Crystals of space group R-3: elastic constant C33, mean nearest-neighbour distance and bulk modulus

We calculated elastic constant C33, mean nearest-neighbour distance and bulk modulus for 9 crystals of space group R-3. The method was PBE. The program was VASP 6.6.1. The results are listed below.

```
crystal    C33 (GPa)  mean nearest-neighbour distance (Å)  bulk modulus (GPa)
SnPbBi2O6     100.21                                 2.20               60.61
La2SnPbO6     114.34                                 2.21               85.36
Si            137.83                                 2.37               80.37
BaTiAl2O6     191.21                                 1.99              109.46
ZnSnO3        194.32                                 2.06              142.24
Zr8O13        202.77                                 2.11              143.86
HfNiO3        221.53                                 2.05              162.68
ZnGeO3        237.34                                 1.93              162.71
ZnSiO3        274.68                                 1.83              181.05
```

A higher elastic constant C33 tends to go with a higher bulk modulus. Compare Si with La2SnPbO6. The elastic constant C33 of Si, 137.83 GPa, is higher than the 114.34 GPa of La2SnPbO6. The bulk modulus of Si, 80.37 GPa, is lower than the 85.36 GPa of La2SnPbO6. This goes against the tendency. In ZnSiO3 181.05 GPa, ZnGeO3 162.71 GPa, ZnSnO3 142.24 GPa, one element goes down its group of the periodic table. The bulk modulus decreases steadily along the series.